# Computed volume per atom and density for crystals that contain silicon

Here we look at 16 crystals that contain silicon. For each one, PBEsol calculations in VASP gave the volume per atom and density shown in the table.

| crystal | volume per atom (Å³) | density (g/cm³) |
|---|---|---|
| SiC (C2/m) | 10.78 | 3.09 |
| Si3Ge (Pmn2_1) | 20.64 | 3.16 |
| BeSiN2 (P3m1) | 8.42 | 3.21 |
| Si5Ge6Sn (P-4m2) | 22.56 | 4.26 |
| NbSi2B (R3m) | 13.62 | 4.87 |
| SrTiSi2Sn2 (Amm2) | 22.24 | 5.34 |
| Mg2Ag4SiGeTe8 (C2) | 30.70 | 5.41 |
| ZnSiBiAs (R3m) | 25.62 | 6.11 |
| ZrVRuSi2 (I-4m2) | 15.12 | 6.58 |
| Ni4Si3Ge (Pmm2) | 11.70 | 6.95 |
| FeCo6RuSi8 (R3) | 10.93 | 6.98 |
| Co6Si5Ge (Pmm2) | 11.13 | 7.05 |
| HfSiO4 (Pmn2_1) | 10.07 | 7.44 |
| Co2NiPtSi4 (Pm) | 12.38 | 8.11 |
| Hf3SiO8 (P2/m) | 11.22 | 8.53 |
| Ta3Ru3SiGe2 (P-6) | 14.90 | 12.63 |

There is no clear tendency between volume per atom and density among these crystals. We get density from two numbers: the mean atomic mass in u and the volume per atom in Å³. Dividing the first by the second and multiplying by 1.6605 gives g/cm³.

Averaged over the 3 crystals that contain ruthenium, the density is 8.73 g/cm³. The remaining crystals average 5.66 g/cm³. Among these crystals, SiC has the lowest density (3.09 g/cm³) and Ta3Ru3SiGe2 the highest (12.63 g/cm³). For SiC the volume per atom is 10.78 Å³ and the density 3.09 g/cm³. For FeCo6RuSi8 these are 10.93 Å³ and 6.98 g/cm³: nearly the same volume per atom, clearly different density.